For 17 crystals of space group Fd-3m, the formation energy, density and mean nearest-neighbour distance listed here were calculated with PBE, using GPAW.

\begin{tabular}{lrrr}
\hline
crystal & formation energy (eV/atom) & density (g/cm³) & mean nearest-neighbour distance (Å) \\
\hline
NaSbSe2 & -0.63 & 4.786 & 2.94 \\
Al3Te4 & -0.32 & 4.903 & 2.73 \\
RbSbP2 & 0.49 & 2.360 & 3.06 \\
CsW2S6 & -0.46 & 4.584 & 2.55 \\
CsSbP2 & 0.40 & 2.766 & 3.06 \\
GeSnTe2 & -0.17 & 6.224 & 3.06 \\
Ca2Ta2O7 & -3.02 & 6.298 & 2.07 \\
KOs2S6 & -0.09 & 4.693 & 2.47 \\
Co3O4 & -1.00 & 5.972 & 1.93 \\
MgAl & 0.03 & 2.188 & 3.02 \\
KRe2S6 & -0.19 & 4.305 & 2.50 \\
Y2Ge2O7 & -2.61 & 5.764 & 2.00 \\
KFe2S6 & -0.19 & 3.028 & 2.38 \\
Ag2BrCl & -0.41 & 5.856 & 2.85 \\
TiVC2 & -0.68 & 5.324 & 2.11 \\
KRu2S6 & -0.12 & 3.466 & 2.46 \\
LiZn & -0.21 & 4.085 & 2.67 \\
\hline
\end{tabular}

Crystals with a higher density mostly have a lower formation energy. Against this tendency, GeSnTe2 has a higher density than NaSbSe2 (6.224 g/cm³ against 4.786 g/cm³) but a higher formation energy (-0.17 eV/atom against -0.63 eV/atom).

Although GeSnTe2 and Ca2Ta2O7 are almost alike in density, at 6.224 g/cm³ and 6.298 g/cm³, their formation energies of -0.17 eV/atom and -3.02 eV/atom are clearly apart. The 3 crystals that contain oxygen have a mean formation energy of -2.21 eV/atom, the others one of -0.18 eV/atom. Across the table, the formation energy is highest for RbSbP2 (0.49 eV/atom) and lowest for Ca2Ta2O7 (-3.02 eV/atom).